## Calculated mean nearest-neighbour distance, density and formation energy across crystals that contain aluminium

Using the unnamed code with r2SCAN, we calculated the mean nearest-neighbour distance, density and formation energy of 11 crystals that contain aluminium, and the results are collected in the table. These calculations leave open whether each crystal can be made. Some are known only on paper.

\begin{tabular}{lrrr}
\hline
crystal & mean nearest-neighbour distance (Å) & density (g/cm³) & formation energy (eV/atom) \\
\hline
LuAlO3 (R3c) & 1.94 & 8.3 & -3.564 \\
HfTiAlCuO6 (R3) & 1.92 & 6.7 & -2.883 \\
YAlN2 (P4/mmm) & 2.28 & 4.9 & -1.193 \\
AlGa7N8 (Cm) & 1.93 & 5.8 & -0.774 \\
Hf3Al4C6 (R-3m) & 2.12 & 7.7 & -0.669 \\
AlPSe2S2 (C2) & 2.15 & 3.1 & -0.590 \\
Sc2AlC2 (I4/mmm) & 2.08 & 3.4 & -0.588 \\
Al2In2AsP3 (Cm) & 2.43 & 4.0 & -0.538 \\
Al3InBAs5 (R3m) & 2.37 & 4.3 & -0.300 \\
Ti3Al2Mo3 (R32) & 2.56 & 6.4 & -0.290 \\
Al5CuWMo (P4/mmm) & 2.66 & 6.9 & -0.237 \\
\hline
\end{tabular}

At 2.66 Å, the mean nearest-neighbour distance of Al5CuWMo is the largest listed. HfTiAlCuO6 sits at the other end with 1.92 Å. Mean nearest-neighbour distance and formation energy tend to rise together here: where the mean nearest-neighbour distance is larger, the formation energy is usually higher too. For YAlN2 (mean nearest-neighbour distance 2.28 Å, formation energy −1.193 eV/atom) and Sc2AlC2 (mean nearest-neighbour distance 2.08 Å, formation energy −0.588 eV/atom), the tendency fails: the larger mean nearest-neighbour distance belongs to YAlN2, yet its formation energy is lower. LuAlO3 and AlGa7N8 have nearly the same mean nearest-neighbour distance (1.94 Å and 1.93 Å) but clearly different formation energy: −3.564 eV/atom against −0.774 eV/atom.